Each row is one of 6 point defects in crystals that contain cadmium, and the columns give its maximum gap near the Fermi level, distance to the site's neighbours and change in volume per atom as calculated with rSCAN using VASP.

```
crystal,crystal structure,defect,max. gap near the Fermi level (eV),mean distance to neighbours (Å),change in volume (%)
CdS,R3m,14.3% N,0.2,2.36,-5.079
CdSe,wurtzite,"S-doped, cell of 36 atoms",1.1,2.57,-0.707
ZnCdTe2,P3m1,25% As,0.9,2.60,-5.864
Mg2ZnCdS4,R-3m,6.25% Cl,1.8,2.78,1.086
Cd4Te3Se,P-43m,"Bi-doped, cell of 32 atoms",0.7,2.85,1.555
MgCd6Te6Se,Cm,8.33% In,0.8,2.86,1.260
```

Start with the extremes: the maximum gap near the Fermi level is largest for Mg2ZnCdS4 with 6.25% Cl, at 1.8 eV, and smallest for CdS with 14.3% N, at 0.2 eV. The distance to the site's neighbours does not follow the maximum gap near the Fermi level in any clear way here.